Computed change in volume per atom and distance to the site's neighbours for a set of point defects in crystals that contain nitrogen

Listed below are 8 point defects in crystals that contain nitrogen with their change in volume per atom and distance to the site's neighbours, calculated in the unnamed plane-wave code at the r2SCAN+D3(BJ)-ATM level.

| crystal | crystal structure | defect | change in volume (%) | mean distance to neighbours (Å) |
|---|---|---|---|---|
| GaInN2 | Cm | Si-doped, cell of 36 atoms | -0.494 | 1.800 |
| AlN | zinc blende | O-doped, cell of 54 atoms | -0.102 | 1.954 |
| Sc7InN8 | C2/m | 6.25% C | 0.757 | 2.272 |
| Sc3GaN4 | R-3m | S-doped, cell of 32 atoms | 3.389 | 2.380 |
| Zr3CN | R3c | S-doped, cell of 30 atoms | 2.215 | 2.470 |
| Nb2CN | P-6m2 | B-doped, cell of 48 atoms | 0.475 | 2.258 |
| ScN | rock salt | 3.7% Ti | -0.887 | 2.155 |
| InN | wurtzite | Ta-doped, cell of 36 atoms | 0.595 | 1.963 |

The change in volume per atom and the distance to the site's neighbours tend to rise together: where the change in volume per atom is larger, the distance to the site's neighbours is mostly larger as well. The tendency does not hold for O-doped AlN compared with ScN with 3.7% Ti. Although the change in volume per atom of O-doped AlN is larger, at -0.102 % against -0.887 %, its distance to the site's neighbours of 1.954 Å is smaller than the 2.155 Å of ScN with 3.7% Ti. For the 3 crystals that contain indium, the mean distance to the site's neighbours is 2.012 Å. The remaining entries average 2.243 Å. The distance to the site's neighbours ranges from 1.800 Å for Si-doped GaInN2 to 2.470 Å for S-doped Zr3CN.